Computed maximum zone-centre phonon frequency without LO shift, bulk modulus, transverse speed of sound and volume per atom of crystals that contain nitrogen

This table gives the maximum zone-centre phonon frequency without LO shift, bulk modulus, transverse speed of sound and volume per atom of 17 crystals that contain nitrogen. The values come from PET-MAD-S 1.6 calculations run in UPET 0.3.1.

```
crystal,"max. phonon at Γ, no LO shift (cm⁻¹)",bulk modulus (GPa),transverse speed of sound (km/s),volume per atom (Å³)
Zn2InN (Cmcm),666,74.39,1.8,16.047
BaHfNCl (R3m),488,63.38,2.4,19.919
TiWN (P4/nmm),554,217.52,3.0,11.959
HfVSiN (R3m),566,171.40,3.1,13.177
Ta2Nb2CN3 (Cm),767,274.85,3.4,10.964
Lu4PN3 (Pm-3m),458,140.78,3.5,15.272
Be2CdN2 (P-3m1),698,183.44,3.7,8.875
Zr5SiN8 (R-3m),832,208.21,3.9,12.692
Sc2AlIn3N6 (C2/m),642,207.19,4.3,11.416
MgGeN2 (R3m),854,136.72,4.3,11.938
ZnSiN2 (P2_1/c),915,182.44,4.4,10.816
Zr6CN5 (P-3m1),556,212.18,4.5,12.322
YAl2InN4 (P2/m),686,206.81,4.6,10.836
Al2PN (P-4m2),629,134.09,4.9,14.745
ScZrN2 (R-3m),582,211.87,5.2,11.713
Al6PN5 (P3m1),828,163.43,5.4,11.676
Ga2B3N5 (Cm),1072,288.79,6.3,7.814
```

A higher maximum zone-centre phonon frequency without LO shift tends to go with a smaller volume per atom. The rule does not hold for every pair. Against the trend, the volume per atom of Zn2InN is larger than that of TiWN, at 16.047 Å³ against 11.959 Å³. This holds although the maximum zone-centre phonon frequency without LO shift of Zn2InN is higher, at 666 cm⁻¹ against 554 cm⁻¹. The highest maximum zone-centre phonon frequency without LO shift in the table belongs to Ga2B3N5, at 1072 cm⁻¹. The lowest belongs to Lu4PN3, at 458 cm⁻¹.